Computed mean nearest-neighbour distance, bulk modulus, Poisson's ratio and formation energy for crystals of four elements

Calculations with MACE-MPA-0+D3(BJ) in MACE give the mean nearest-neighbour distance, bulk modulus, Poisson's ratio and formation energy of 11 crystals of four elements, collected in the table.

| crystal | mean nearest-neighbour distance (Å) | bulk modulus (GPa) | Poisson's ratio | formation energy (eV/atom) |
|---|---|---|---|---|
| Si3Ge6SnPb2 (P31m) | 2.496 | 58.9 | 0.305 | 0.187 |
| Sb2SeSI2 (Pmc2_1) | 2.760 | 21.7 | 0.294 | −0.532 |
| Ga4TeSeS2 (Cm) | 2.431 | 32.5 | 0.247 | −0.563 |
| HfPtSe3S (Pm) | 2.502 | 46.0 | 0.293 | −0.835 |
| Hg4TeSO8 (P2) | 1.821 | 37.3 | 0.362 | −0.920 |
| Sc2AlGa2N5 (C2/m) | 2.062 | 215.9 | 0.294 | −1.141 |
| K2BiSbO4 (C2) | 2.223 | 31.5 | 0.243 | −1.680 |
| ScGaIn2O6 (R3) | 2.054 | 167.5 | 0.317 | −2.325 |
| Sc3Zn2GaO8 (R-3m) | 2.033 | 172.7 | 0.318 | −2.814 |
| Ca2Al7GaO14 (P1) | 1.808 | 111.4 | 0.326 | −3.136 |
| YSc2InO6 (R3) | 2.120 | 159.9 | 0.310 | −3.244 |

- The highest Poisson's ratio belongs to Hg4TeSO8 (0.362), the lowest to K2BiSbO4 (0.243).
- In most cases, the mean nearest-neighbour distance is smaller where the Poisson's ratio is higher.
- Sb2SeSI2 departs from this trend: its Poisson's ratio of 0.294 exceeds the 0.243 of K2BiSbO4, yet its mean nearest-neighbour distance of 2.760 Å is larger than the 2.223 Å of K2BiSbO4.
- A mean Poisson's ratio of 0.278 is found for the 3 crystals that contain selenium, against 0.309 for all others.